## A look at band gap and volume per atom in crystals of space group R3m

For 13 crystals of space group R3m, the band gap and volume per atom shown below come from calculations with PBEsol, run in the unnamed plane-wave code. Mean atomic mass comes straight from the formula rather than from the calculations.

| crystal | band gap (eV) | mean atomic mass (u) | volume per atom (Å³) |
|---|---|---|---|
| Al2In2BAs5 | 0.0 | 66.90 | 23.045 |
| Si5Ge3 | 0.4 | 44.79 | 20.953 |
| TiAlCN | 0.0 | 25.22 | 9.326 |
| CaBiCN | 0.0 | 68.77 | 23.093 |
| SiGe4Sn5 | 0.0 | 91.22 | 28.342 |
| CdTe | 0.7 | 120.00 | 34.172 |
| Mg2Zn2CdS5 | 1.7 | 45.21 | 21.584 |
| Zn2Cd5Se6S | 0.6 | 85.62 | 25.919 |
| CuScO2 | 0.0 | 35.12 | 12.307 |
| AlGa3P4 | 1.4 | 45.01 | 20.204 |
| Ca4In4Sb3As | 0.3 | 88.32 | 29.566 |
| Hf2CoCuGe2 | 0.8 | 104.12 | 16.454 |
| Ga4InAs4N | 0.0 | 70.74 | 21.099 |

Take Si5Ge3 and AlGa3P4. Their mean atomic masses almost coincide at 44.79 u and 45.01 u, but their band gaps, 0.4 eV and 1.4 eV, are clearly apart. Knowing the mean atomic mass of a crystal here says little about its band gap. For band gap, the 3 crystals that contain cadmium average 1.0 eV, against 0.3 eV for the others.